**Computed minimum direct gaps for a set of crystals that contain oxygen**

For 17 crystals that contain oxygen, the minimum direct gaps were calculated with AM05, using Elk. The results are gathered in the table below. These calculations start from structures that had been relaxed with r2SCAN, not with the method used for the values themselves. The mean atomic mass follows from the formula alone, so it is not among the calculated results.

| crystal | minimum direct gap (eV) | mean atomic mass (u) |
|---|---|---|
| TiO2 (rutile) | 1.83 | 26.6 |
| TiO2 (I4_1/amd) | 2.41 | 26.6 |
| CaTiSO2 (P4/mmm) | 1.23 | 30.4 |
| KNbO3 (R3m) | 3.21 | 36.0 |
| SrTiO3 (cubic perovskite) | 2.17 | 36.7 |
| LiInO2 (R-3m) | 2.05 | 38.4 |
| Ge3SnO8 (P2/m) | 1.31 | 38.7 |
| TiGe2SnO6 (Fm-3m) | 1.86 | 40.8 |
| HfGe3O8 (P2/m) | 1.60 | 43.7 |
| Ba2ZrTiO6 (Fm-3m) | 2.34 | 51.0 |
| SrO (rock salt) | 3.37 | 51.8 |
| CsNbO3 (cubic perovskite) | 1.33 | 54.8 |
| Rb2O (antifluorite) | 2.22 | 62.3 |
| LaSO (Cmce) | 1.96 | 62.3 |
| TiPbSO2 (P4/mmm) | 0.20 | 63.8 |
| HfO2 (rutile) | 3.89 | 70.2 |
| LaSeO (Cmce) | 1.39 | 78.0 |

Of all the crystals listed, HfO2 has the largest minimum direct gap, at 3.89 eV. The smallest minimum direct gap belongs to TiPbSO2, at 0.20 eV. The minimum direct gap and the mean atomic mass seem to vary independently of each other in this table. The mean minimum direct gap is 1.13 eV for the 3 crystals that contain sulfur, and 2.21 eV for those that do not.